This table covers 13 point defects in crystals that contain molybdenum. For each it gives density of states near the Fermi level and change in volume per atom, as calculated with LDA using CP2K 2026.2.

| crystal | crystal structure | defect | DOS within 0.4 eV of the Fermi level (states/eV per atom) | change in volume (%) |
|---|---|---|---|---|
| TiMoSeS3 | P3m1 | Sb-doped, cell of 24 atoms | 0.341 | 3.7 |
| MoPI | P6_3mc | 12.5% Se | 0.252 | −1.2 |
| MoTeSe | Pmn2_1 | 25% As | 0.343 | −4.7 |
| CrMoC2 | P6_3/mmc | 25% Co | 0.552 | −0.5 |
| Mo3Si5C8 | P3m1 | 12.5% N | 0.421 | −1.6 |
| MoSnSe4 | P-6m2 | Sb-doped, cell of 24 atoms | 0.329 | 1.1 |
| TiMoS4 | P-6m2 | As-doped, cell of 24 atoms | 0.389 | −0.3 |
| TiMoTe2Se2 | P3m1 | Bi-doped, cell of 24 atoms | 0.476 | 1.6 |
| MoP | WC type | 12.5% S | 0.362 | 0.0 |
| TiMoSe4 | P-6m2 | 6.25% As | 0.444 | −0.9 |
| Mo3Sb7 | Im-3m | 3.57% Sn | 0.851 | 0.1 |
| MoTeS | Pm | 25% Bi | 0.464 | −0.4 |
| MoSnSe2S2 | P3m1 | Sb-doped, cell of 24 atoms | 0.213 | 3.6 |

Sorting these crystals by density of states near the Fermi level gives no clear order in change in volume per atom. The mean change in volume per atom is 1.7 % for the 4 crystals that contain sulfur and −0.7 % for the rest. Sb-doped TiMoSeS3 and MoTeSe with 25% As nearly match in density of states near the Fermi level, at 0.341 states/eV per atom and 0.343 states/eV per atom. They differ clearly in change in volume per atom, at 3.7 % and −4.7 %.